Calculated surface energy, mean nearest-neighbour distance and band gap of films that contain tin

For 17 films that contain tin, the surface energy, mean nearest-neighbour distance and band gap were calculated with WC, using SIESTA, and the results are collected in the following table.

| crystal | crystal structure | film | surface energy (J/m²) | mean nearest-neighbour distance (Å) | band gap (eV) |
|---|---|---|---|---|---|
| GeSnTe2(110) | P4/mmm | 12.2 Å | 0.2 | 2.89 | 0.399 |
| Ge4SnTe4S(11-20) | R3m | 4.2 Å | 0.3 | 2.71 | 0.764 |
| Sn2SbCl(11-20) | R-3m | 4.5 Å | 0.3 | 2.81 | 0.203 |
| SnS(110) | Pnma | 7.5 Å | 0.4 | 2.65 | 1.054 |
| SnPbTeS(11-20) | R3m | 6.5 Å | 0.5 | 2.76 | 0.364 |
| SnPbSeS(11-20) | R3m | 10.5 Å | 0.5 | 2.72 | 0.416 |
| SnS2(110) | I-42d | 11.7 Å | 0.6 | 2.39 | 1.350 |
| CuSn4(110) | Ccce | 11.1 Å | 0.6 | 2.68 | 0.000 |
| PtSn2(111) | fluorite | 14.9 Å | 0.7 | 2.79 | 0.000 |
| CuAuSn2(10-10) | P-3m1 | 3.7 Å | 0.8 | 2.63 | 0.000 |
| Ag3Sn(0001) | P6_3/mmc | 7.1 Å | 0.9 | 2.96 | 0.000 |
| MgSnN2(11-20) | P-6m2 | 3.7 Å | 1.2 | 2.11 | 0.375 |
| Sr2SnO4(110) | Cmce | 13.0 Å | 1.2 | 2.16 | 2.183 |
| NiAuPdSn(11-20) | P3m1 | 4.0 Å | 1.2 | 2.51 | 0.000 |
| Cu3Sn(100) | Pmmn | 4.3 Å | 1.4 | 2.57 | 0.000 |
| SnSiO4(010) | Cmmm | 9.7 Å | 1.4 | 1.86 | 0.998 |
| SnO2(001) | rutile | 6.4 Å | 1.8 | 2.02 | 0.560 |

Crystals with a higher surface energy are generally found to have a smaller mean nearest-neighbour distance, although the trend is not followed in every case. The trend does not hold for Ag3Sn(0001) and SnS(110): although Ag3Sn(0001) has the higher surface energy of the two (0.9 J/m² against 0.4 J/m²), its mean nearest-neighbour distance of 2.96 Å is larger than the 2.65 Å of SnS(110).